Calculated lattice parameter a, formation energy and density of crystals of space group Pmn2_1 that contain germanium

The values in the table were not taken from experiment but calculated with LDA in GPAW: they gave the lattice parameter a, formation energy and density of 8 crystals of space group Pmn2_1 that contain germanium. We obtained the mean atomic mass from the formula of each crystal, not from the calculations.

| crystal | mean atomic mass (u) | a (Å) | formation energy (eV/atom) | density (g/cm³) |
|---|---|---|---|---|
| NiPtGe2 | 99.76 | 3.57 | -0.4315 | 11.511 |
| CoPdSiGe | 66.52 | 3.30 | -0.4879 | 8.292 |
| MoSiGe | 65.55 | 3.36 | -0.3896 | 7.541 |
| CoNiSiGe | 54.59 | 3.20 | -0.5061 | 7.577 |
| PtIrGe2 | 133.14 | 3.65 | -0.4651 | 14.387 |
| CoPtSiGe | 88.68 | 3.46 | -0.5548 | 10.859 |
| GePb2C | 124.76 | 3.97 | 0.9498 | 8.865 |
| GeSn2C | 80.52 | 3.84 | 0.5494 | 6.464 |

As a rule, though not without exceptions, the crystals with the higher mean atomic mass were also those with the larger lattice parameter a. Comparing NiPtGe2 with GeSn2C gave a counterexample. The mean atomic mass of NiPtGe2, 99.76 u, was higher than that of GeSn2C, 80.52 u, whereas its lattice parameter a, 3.57 Å, was smaller than the 3.84 Å found for GeSn2C. Along the series CoNiSiGe 3.20 Å, CoPdSiGe 3.30 Å, CoPtSiGe 3.46 Å, where one element moved down its group, the lattice parameter a grew steadily.